Table 1 gives calculated values of outward shift of the neighbours and defect formation energy for 11 point defects in crystals that contain iron. The calculations used PBEsol and were run in VASP.

```
crystal	crystal structure	defect	mean outward shift of neighbours (Å)	defect formation energy (eV)
Mg3FeF8	Cmmm	F vacancy (site 1 of 3), cell of 23 atoms	-0.03	5.867
MnAlFe2	Immm	Al vacancy, +0.75% biaxial strain in the (100) plane, cell of 31 atoms	-0.10	4.257
LaFe4P12	Im-3	P vacancy, cell of 33 atoms	0.13	3.380
YScFe4	F-43m	Sc vacancy, cell of 23 atoms	0.00	2.774
Fe3PO7	R3m	O vacancy (3-fold site), cell of 32 atoms	0.12	2.651
MnFeNi	P3m1	Fe vacancy, cell of 26 atoms	-0.01	2.443
TaFe2	cubic Laves	Ta-on-Fe antisite, cell of 24 atoms	0.06	1.710
AlFe3H	Pm-3m	Fe vacancy, cell of 39 atoms	-0.36	1.151
CaFe2AsP	I4mm	As-on-P antisite, cell of 25 atoms	0.05	0.941
FeSiAs	half-Heusler	As-on-Si antisite, cell of 24 atoms	0.01	0.341
Fe3Sn	Fm-3m	Fe vacancy (next to 4 Fe and 4 Sn), cell of 31 atoms	-0.08	0.159
```

The P vacancy in LaFe4P12 shows the largest outward shift of the neighbours in the table, with 0.13 Å. The Fe vacancy in AlFe3H lies at the other end, with -0.36 Å. Within this table, the outward shift of the neighbours and the defect formation energy show no evident correlation. The 3 crystals that contain phosphorus have a mean outward shift of the neighbours of 0.10 Å. The remaining crystals average -0.06 Å. All defects considered here carry no charge. Atoms are exchanged with the pure elements in computing their energies.